## Computed Fermi velocity and density of states near the Fermi level for crystals of two elements

What follows are the calculated Fermi velocity and density of states near the Fermi level of 13 crystals of two elements. The method was SCAN, and the program was GPAW. The atomic positions and cells come from an earlier relaxation with r2SCAN. The mean atomic mass is not a computed result. It follows directly from each formula.

```
crystal           mean Fermi velocity (×10⁵ m/s)  mean atomic mass (u)  DOS within 0.2 eV of the Fermi level (states/eV per atom)
Al2Cu (P4/mmm)                              10.8                 39.17                                                        0.3
GaP (WC type)                               11.5                 50.35                                                        0.4
GaP (rock salt)                              8.2                 50.35                                                        0.5
SiGe (NiAs type)                            11.6                 50.36                                                        0.3
AlCu3 (Fm-3m)                               12.2                 54.41                                                        0.3
InC (rock salt)                              8.1                 63.42                                                        0.5
GaAs (rock salt)                             9.7                 72.32                                                        0.5
HfSi2 (fluorite)                             5.3                 78.22                                                        0.8
HfSi2 (P6/mmm)                               8.0                 78.22                                                        0.5
PdSb (NiAs type)                             7.9                114.09                                                        0.4
CdTe (rock salt)                             5.4                120.00                                                        0.4
WAs (I4_1md)                                 4.3                129.38                                                        0.6
LaAu2 (P6/mmm)                               5.0                177.62                                                        0.7
```

The Fermi velocity and the mean atomic mass mostly pull in opposite directions. A higher Fermi velocity usually comes with a lower mean atomic mass. AlCu3 and Al2Cu go against this tendency. AlCu3 has the higher Fermi velocity, 12.2 ×10⁵ m/s against 10.8 ×10⁵ m/s. Yet its mean atomic mass is higher, 54.41 u against 39.17 u. The Fermi velocity is highest for AlCu3 (12.2 ×10⁵ m/s) and lowest for WAs (4.3 ×10⁵ m/s).